## Calculated effective hole mass, minimum direct gap and effective electron mass for crystals that contain hafnium

Listed below are 13 crystals that contain hafnium together with their effective hole mass, minimum direct gap and effective electron mass. The values come from LDA calculations performed in SIESTA. The crystal structures used here had previously been relaxed with r2SCAN. The mean atomic mass given in the table is derived from the composition alone.

<table>
<tr><th>crystal</th><th>mean atomic mass (u)</th><th>hole mass (mₑ)</th><th>minimum direct gap (eV)</th><th>electron mass (mₑ)</th></tr>
<tr><td>Sr2HfPbO6 (Fm-3m)</td><td>65.7</td><td>1.252</td><td>2.4</td><td>0.316</td></tr>
<tr><td>HfSiC2 (P6_3mc)</td><td>57.6</td><td>0.395</td><td>1.1</td><td>0.304</td></tr>
<tr><td>Hf3Ge3N8 (P-6)</td><td>61.8</td><td>1.224</td><td>1.5</td><td>0.330</td></tr>
<tr><td>HfO2 (rutile)</td><td>70.2</td><td>2.198</td><td>3.7</td><td>0.720</td></tr>
<tr><td>HfS2 (Pca2_1)</td><td>80.9</td><td>0.358</td><td>1.3</td><td>0.793</td></tr>
<tr><td>CaHf2PbO6 (Amm2)</td><td>70.0</td><td>0.646</td><td>3.3</td><td>0.788</td></tr>
<tr><td>HfO2 (Pbca)</td><td>70.2</td><td>1.681</td><td>4.1</td><td>0.869</td></tr>
<tr><td>Zr2HfPb3S9 (P3m1)</td><td>84.7</td><td>0.775</td><td>0.7</td><td>3.863</td></tr>
<tr><td>ZrHfSi2O8 (P2)</td><td>37.8</td><td>1.504</td><td>3.2</td><td>0.938</td></tr>
<tr><td>ZrHfGe2O8 (P2)</td><td>45.2</td><td>1.616</td><td>2.9</td><td>0.485</td></tr>
<tr><td>Y2Hf2O7 (C2/m)</td><td>58.8</td><td>1.624</td><td>4.4</td><td>0.476</td></tr>
<tr><td>Hf4NiPt3Ge4 (R3m)</td><td>137.4</td><td>0.424</td><td>1.3</td><td>1.102</td></tr>
<tr><td>Zr2HfPb3O9 (P3m1)</td><td>75.1</td><td>0.895</td><td>3.0</td><td>0.357</td></tr>
</table>

Taken as a whole, the entries with a larger effective hole mass also show a larger minimum direct gap in most cases. The trend does not hold for Sr2HfPbO6 and CaHf2PbO6. Although the effective hole mass of Sr2HfPbO6 is larger (1.252 mₑ compared with 0.646 mₑ), its minimum direct gap of 2.4 eV is smaller than the 3.3 eV of CaHf2PbO6. A second departure is seen for Zr2HfPb3S9 relative to HfS2: the effective hole mass of Zr2HfPb3S9 is larger, 0.775 mₑ versus 0.358 mₑ, whereas its minimum direct gap is smaller, 0.7 eV versus 1.3 eV.

Whether all of these crystals can actually be made is not shown by such calculations, and some are known only on paper.